Lattice parameter a, density of states near the Fermi level and density of crystals of space group P4/mmm that contain nitrogen, calculated values

The following table reports calculated lattice parameter a, density of states near the Fermi level and density for 9 crystals of space group P4/mmm that contain nitrogen. The calculations were made with optB88-vdW, and SIESTA was used throughout.

```
crystal   a (Å)  DOS within 0.2 eV of the Fermi level (states/eV per atom)  density (g/cm³)
ZrTiCN     3.17                                                       0.31             6.02
Li2PbAsN   4.20                                                       0.65             6.03
Zr2SN      3.50                                                       0.55             6.24
ZrTiN2     3.16                                                       0.44             6.27
Zr2SeN     3.63                                                       0.61             6.77
Zr2TeN     3.83                                                       0.78             6.78
TiMoCN     3.07                                                       0.55             6.93
HfTiCN     3.15                                                       0.30             9.40
HfGeN2     3.25                                                       0.36             9.49
```

At the upper end of the range in lattice parameter a stands Li2PbAsN, with 4.20 Å. At the lower end stands TiMoCN, with 3.07 Å. A tendency is apparent: the density of states near the Fermi level is mostly higher in those crystals where the lattice parameter a is larger. The tendency does not hold for ZrTiCN and TiMoCN. With a lattice parameter a of 3.17 Å, ZrTiCN lies above TiMoCN at 3.07 Å, yet the density of states near the Fermi level of ZrTiCN is lower, with 0.31 states/eV per atom against 0.55 states/eV per atom. The 4 crystals that contain titanium have a mean lattice parameter a of 3.14 Å, while the remaining crystals have a mean of 3.68 Å. In the series Zr2SN 3.50 Å, Zr2SeN 3.63 Å, Zr2TeN 3.83 Å, only one element changes, descending one group of the periodic table, and the lattice parameter a increases at each step.